This table collects 6 lead-doped crystals together with their maximum gap near the Fermi level and substitution energy. The values come from calculations with r2SCAN, run in VASP.

| crystal | crystal structure | defect | max. gap near the Fermi level (eV) | substitution energy (eV) |
|---|---|---|---|---|
| NbAu3Te4 | P-43m | Pb-doped, cell of 32 atoms | 0.75 | 1.53 |
| Al3GaAs2P2 | Pm | Pb-doped, cell of 32 atoms | 0.74 | 1.86 |
| Cu2ZnSnS4 | I-42m | Pb-doped, cell of 32 atoms | 0.24 | 1.87 |
| MnGa2S4 | I-4 | Pb-doped, cell of 35 atoms | 1.07 | 1.93 |
| Sc2Ge2Te4Se | Cm | Pb-doped, cell of 36 atoms | 0.77 | 2.71 |
| Ba2TiSnO6 | Fm-3m | Pb-doped, cell of 40 atoms | 2.06 | 2.91 |

Of all the crystals in the table, Pb-doped Ba2TiSnO6 has the largest maximum gap near the Fermi level, 2.06 eV, and Pb-doped Cu2ZnSnS4 has the smallest, 0.24 eV. There is a tendency here: a higher substitution energy usually goes along with a larger maximum gap near the Fermi level. Here is one case that does not fit: the substitution energy is 1.87 eV for Pb-doped Cu2ZnSnS4 and 1.53 eV for Pb-doped NbAu3Te4, while the maximum gap near the Fermi level is 0.24 eV for Pb-doped Cu2ZnSnS4 and 0.75 eV for Pb-doped NbAu3Te4, so Pb-doped Cu2ZnSnS4 has the smaller maximum gap near the Fermi level of the two.

The defects are neutral. Their energies assume that atoms are exchanged with the pure elements.